We calculate the band gap, density and effective hole mass of 11 crystals that contain fluorine. We use PBEsol and run the calculations in the unnamed plane-wave code. The table below shows the results. We list the mean atomic mass for comparison. It comes from the formula, not from the calculations. Band gaps calculated with PBEsol are usually smaller than measured ones. Not every crystal here is known to be makeable. These calculations do not settle that, and some crystals exist only on paper.

| crystal | structure | mean atomic mass (u) | band gap (eV) | density (g/cm³) | hole mass (mₑ) |
|---|---|---|---|---|---|
| Cd3Cl4F2 | I4/mmm | 57.45 | 2.4 | 3.6 | 0.805 |
| CsP4F13 | I-4 | 27.99 | 4.5 | 2.6 | 3.785 |
| Sr2CaMgF8 | I4/mmm | 32.63 | 6.3 | 3.9 | 2.207 |
| CaMgBiF | P4/nmm | 73.09 | 0.6 | 5.5 | 0.367 |
| CsKAs2F12 | P-1 | 34.36 | 5.4 | 3.5 | 6.304 |
| ZnIn2F4 | I4/mmm | 53.00 | 2.4 | 5.4 | 1.274 |
| CsPbF3 | cubic perovskite | 79.42 | 2.6 | 5.9 | 0.324 |
| LaTeF | P6_3mc | 95.17 | 1.5 | 5.8 | 0.881 |
| SrMg2F6 | P-3m1 | 27.80 | 6.0 | 3.8 | 3.086 |
| Li4AgF5 | I4/mmm | 23.06 | 0.4 | 3.6 | 0.983 |
| La2HSe2F | P-6m2 | 75.96 | 1.6 | 6.4 | 0.992 |

CsP4F13 shows the lowest density, 2.6 g/cm³. La2HSe2F shows the highest, 6.4 g/cm³. As a rule, a higher mean atomic mass comes with a higher density. The rule is a tendency, not a law. An exception is CsKAs2F12 against SrMg2F6: CsKAs2F12 has the higher mean atomic mass of the two (34.36 u against 27.80 u), yet its density of 3.5 g/cm³ is lower than that of SrMg2F6 (3.8 g/cm³). Compare the volumes per atom: 16.1 Å³ for CsKAs2F12 and 12.0 Å³ for SrMg2F6. The extra room in CsKAs2F12 more than offsets its heavier atoms. That is why CsKAs2F12 is the less dense crystal.